For 12 crystals of space group P3m1, the volume per atom, formation energy and elastic constant C33 were calculated with PET-OMAD-S using UPET 0.3.1, and the results are given in the following table. No calculation was needed for the mean atomic mass, which was derived from the formula of each crystal.

| crystal | mean atomic mass (u) | volume per atom (Å³) | formation energy (eV/atom) | C33 (GPa) |
|---|---|---|---|---|
| Al3As2P | 44 | 22.0 | -0.471 | 138.30 |
| AlGa3SbAs3 | 73 | 24.2 | -0.262 | 127.63 |
| GaB3Sb2N2 | 47 | 13.2 | 0.378 | 353.63 |
| Al2CS | 25 | 15.4 | -0.447 | 169.23 |
| SrMgCuSb2 | 84 | 26.7 | -0.463 | 67.92 |
| Mg6Te2SeS3 | 48 | 26.4 | -1.149 | 67.16 |
| Hg3Te2S | 148 | 31.4 | -0.118 | 74.69 |
| Al2Ga2Sb3P | 74 | 26.4 | -0.167 | 115.72 |
| NbMo2CN2 | 54 | 10.3 | -0.642 | 648.29 |
| TiCu | 56 | 14.0 | 0.057 | 202.43 |
| SiSnPb2 | 140 | 33.7 | 0.330 | 77.80 |
| Zr2NbCN2 | 53 | 11.6 | -1.487 | 395.02 |

The highest elastic constant C33 in the table was that of NbMo2CN2 (648.29 GPa), and the lowest was that of Mg6Te2SeS3 (67.16 GPa). The volume per atom and the elastic constant C33 generally moved in opposite directions: a larger volume per atom mostly went with a lower elastic constant C33.

Compared with Mg6Te2SeS3, SiSnPb2 had a larger volume per atom, 33.7 Å³ against 26.4 Å³, and yet a higher elastic constant C33, 77.80 GPa against 67.16 GPa, contrary to the tendency. Averaged over the 3 crystals that contain nitrogen, the elastic constant C33 was 465.65 GPa, and over the remaining ones 115.65 GPa.